Computed band gaps of crystals that contain thallium

For 7 crystals that contain thallium, the band gaps listed in the table are results of calculations carried out with ABINIT 10.8.3 at the G0W0@LDA level. All crystals were first relaxed at the PBEsol level, and these structures were then used throughout. Only the mean atomic mass is independent of the calculations, being determined by the formula alone.

```
crystal  structure  band gap (eV)  mean atomic mass (u)
ScTlF4      P4/mmm            7.3                 54.22
KTlBr2       P-3m1            4.9                100.82
TlCl     rock salt            3.8                119.91
KTlI2        P-3m1            4.4                124.32
Tl2BrCl     P4/mmm            2.8                131.03
TlBr     rock salt            3.1                142.14
Tl2IBr      P4/mmm            2.5                153.89
```

Of the crystals in the table, ScTlF4 has the largest band gap, at 7.3 eV, while Tl2IBr has the smallest, at 2.5 eV. The data suggest that the band gap is generally smaller in crystals whose mean atomic mass is higher. One departure from the trend concerns KTlI2 and TlCl. Although the mean atomic mass of KTlI2 is higher, at 124.32 u compared with 119.91 u, its band gap is larger, 4.4 eV against 3.8 eV. The 4 crystals that contain bromine have a mean band gap of 3.3 eV, compared with 5.2 eV for the remainder.